Band gap, electron affinity and ionisation energy of sheets that contain bismuth

The values below are calculated, not measured. They give the band gap, electron affinity and ionisation energy of 6 sheets that contain bismuth, from PBE runs in Quantum ESPRESSO. The atomic positions and cells had been relaxed with PBE+D3(BJ) before these runs.

| crystal | form | band gap (eV) | electron affinity (eV) | ionisation energy (eV) |
|---|---|---|---|---|
| Bi2Se3 | single layer | 0.952 | 5.0 | 5.945 |
| Bi2TeSe2 | 2 layers | 0.720 | 4.8 | 5.506 |
| BiSbTeSe2 | 3 layers | 0.485 | 4.7 | 5.222 |
| MnBi2Te2Se2 | 2 layers | 0.472 | 4.5 | 5.022 |
| Bi2Te3 | 2 layers | 0.562 | 4.4 | 4.971 |
| BiSbTe3 | 2 layers | 0.458 | 4.3 | 4.796 |

Rank the crystals by ionisation energy, then by electron affinity. The two rankings agree completely. Of all crystals here, Bi2Se3 has the highest ionisation energy. Its value is 5.945 eV. The lowest ionisation energy belongs to BiSbTe3, with 4.796 eV.